**Results for crystals of space group R-3m that contain nitrogen: elastic constant C33, volume per atom and effective hole mass**

The table below lists the elastic constant C33, volume per atom and effective hole mass of 12 crystals of space group R-3m that contain nitrogen, calculated with PBEsol in VASP 6.6.1.

| crystal | C33 (GPa) | volume per atom (Å³) | hole mass (mₑ) |
|---|---|---|---|
| Sc2AlInN4 | 423 | 10.83 | 0.63 |
| Y2ScInN4 | 340 | 13.06 | 0.54 |
| HfGe5N8 | 395 | 10.57 | 0.41 |
| NaSbN2 | 164 | 12.57 | 1.73 |
| KN3 | 51 | 20.15 | 2.21 |
| ScAlIn2N4 | 408 | 11.18 | 0.57 |
| ScAl2GaN4 | 550 | 9.31 | 0.69 |
| YScAl2N4 | 465 | 10.52 | 0.45 |
| ZrSi5N8 | 501 | 9.23 | 0.63 |
| Sc2GaInN4 | 388 | 11.10 | 0.61 |
| NaN3 | 95 | 14.57 | 2.23 |
| ZnGeN2 | 420 | 9.51 | 0.62 |

The highest elastic constant C33 in the table was found for ScAl2GaN4, at 550 GPa. The lowest elastic constant C33 was that of KN3, at 51 GPa. There was a general trend in the table for the volume per atom to be smaller when the elastic constant C33 was higher. The trend did not hold for Sc2AlInN4 and HfGe5N8: Sc2AlInN4 had the higher elastic constant C33 (423 GPa, against 395 GPa for HfGe5N8), but its volume per atom, 10.83 Å³, was larger than that of HfGe5N8, 10.57 Å³.